Each of the 16 crystals of space group Cm in the table has its volume per atom, density and formation energy listed, as calculated with MACE-MPA-0 in MACE 0.3.16.

| crystal | volume per atom (Å³) | density (g/cm³) | formation energy (eV/atom) |
|---|---|---|---|
| B4PN3 | 7.5 | 3.2 | -0.526 |
| Mg2TiSiO6 | 10.1 | 3.6 | -2.868 |
| Ta2W3N5 | 10.3 | 15.9 | -0.573 |
| Zn2Al3GaO8 | 10.4 | 4.7 | -2.406 |
| Ta3Nb3CN5 | 10.9 | 11.5 | -0.986 |
| Fe3Co2Ni2 | 11.5 | 8.3 | 0.020 |
| Hf2Ta3NbC6 | 11.6 | 12.7 | -0.786 |
| ScAlGa4N6 | 11.9 | 5.0 | -0.848 |
| Zn4CdO5 | 13.2 | 5.7 | -1.471 |
| ScTa2InO8 | 13.3 | 6.8 | -2.814 |
| Y2HfSiO7 | 14.9 | 5.0 | -3.502 |
| Zn4Se3S | 22.9 | 4.8 | -0.738 |
| Al4Ga2InAs6P | 23.8 | 4.2 | -0.415 |
| AlGa2Sb3 | 29.8 | 4.9 | -0.170 |
| Al2GaSb3 | 29.9 | 4.5 | -0.169 |
| Ba3SrBr4O2 | 32.1 | 4.4 | -2.558 |

The density ranges from 3.2 g/cm³ for B4PN3 up to 15.9 g/cm³ for Ta2W3N5. The volumes per atom do not follow the densities in any recognisable pattern.

The mean atomic mass in u, divided by the volume per atom in Å³ and multiplied by 1.6605, gives the density in g/cm³. A mean density of 11.7 g/cm³ holds for the 4 crystals that contain tantalum, compared with 4.9 g/cm³ for the others.